The table lists the maximum zone-centre phonon frequency without LO shift, minimum optical phonon frequency, formation energy and transverse speed of sound of 19 crystals of space group Pm, which we calculate with PET-OMat-S in UPET 0.3.1.

| crystal | max. phonon at Γ, no LO shift (cm⁻¹) | min. optical phonon at Γ (cm⁻¹) | formation energy (eV/atom) | transverse speed of sound (km/s) |
|---|---|---|---|---|
| Sc3Al3In2N8 | 714.4 | 94.8 | −1.11 | 3.74 |
| ZrHf3Si3Ge | 382.4 | 104.1 | −0.79 | 2.99 |
| ZrNb3Si4 | 433.2 | 154.2 | −0.66 | 4.04 |
| Pd2PtIrSi4 | 401.2 | 63.7 | −0.63 | 2.71 |
| Nb3CoNi4Si4 | 439.0 | 109.7 | −0.61 | 3.43 |
| Al3InP2N2 | 599.1 | 86.3 | −0.59 | 3.92 |
| CoPd3Pt4Si8 | 403.9 | 30.7 | −0.59 | 2.50 |
| Pd3PtSi4 | 378.4 | 61.6 | −0.57 | 2.62 |
| Cd3PbSe2S2 | 263.3 | 26.7 | −0.56 | 1.15 |
| CsBaSb4 | 161.6 | 35.9 | −0.49 | 1.39 |
| Ga4TeSeS2 | 340.9 | 47.9 | −0.46 | 1.77 |
| Ni2PtIrSi2Ge2 | 373.8 | 93.9 | −0.42 | 2.57 |
| ZrCu2PbTe4 | 183.1 | 38.3 | −0.40 | 1.70 |
| Ni8Si5Ge3 | 379.3 | 88.9 | −0.39 | 2.92 |
| Ni3PdSiGe3 | 372.6 | 98.3 | −0.35 | 2.54 |
| Ga4SbAs2P | 321.4 | 47.7 | −0.27 | 2.74 |
| AlGa2BiP4 | 412.0 | 48.6 | −0.19 | 2.19 |
| Sb2Te2Se | 180.2 | 37.8 | −0.18 | 1.14 |
| CoAgPdSn | 198.9 | 70.5 | −0.02 | 1.58 |

ZrNb3Si4 has the highest transverse speed of sound in the table (4.04 km/s), and Sb2Te2Se has the lowest transverse speed of sound (1.14 km/s). Crystals with a higher transverse speed of sound tend to have a higher maximum zone-centre phonon frequency without LO shift as well, although the trend is not strict.

Ga4SbAs2P departs from this trend: its transverse speed of sound is higher than that of AlGa2BiP4 (2.74 km/s against 2.19 km/s), yet its maximum zone-centre phonon frequency without LO shift is lower (321.4 cm⁻¹ against 412.0 cm⁻¹). The 3 crystals that contain selenium have a mean transverse speed of sound of 1.35 km/s, and the others one of 2.72 km/s.